**A table of effective electron mass and formation energy for crystals that contain phosphorus**

Using VASP 6.6.1 with SOGGA11, the effective electron mass and formation energy of 6 crystals that contain phosphorus were calculated, and they are listed in the following table. The mean atomic mass was not calculated with the method above. It follows from the chemical formula.

```
crystal           electron mass (mₑ)  formation energy (eV/atom)  mean atomic mass (u)
Mg2GeSnP4 (I-4)                 0.43                     −0.3516                    45
Ba2AuP (Heusler)                0.15                     −0.8415                   126
B3PN2 (Imm2)                    0.25                     −0.4976                    15
Sr2AuP (Heusler)                0.16                     −0.8290                   101
Cd2SiSnP4 (I-4)                 0.18                     −0.1519                    62
CaAlPO (P6_3mc)                 0.34                     −1.8355                    29
```

Mg2GeSnP4 has the largest effective electron mass in the table, 0.43 mₑ, and Ba2AuP has the smallest, 0.15 mₑ. Crystals with a higher mean atomic mass mostly have a smaller effective electron mass. Mg2GeSnP4 and B3PN2 break the pattern. The mean atomic mass is 45 u for Mg2GeSnP4 and 15 u for B3PN2, yet the effective electron mass of Mg2GeSnP4, 0.43 mₑ, is larger than the 0.25 mₑ of B3PN2.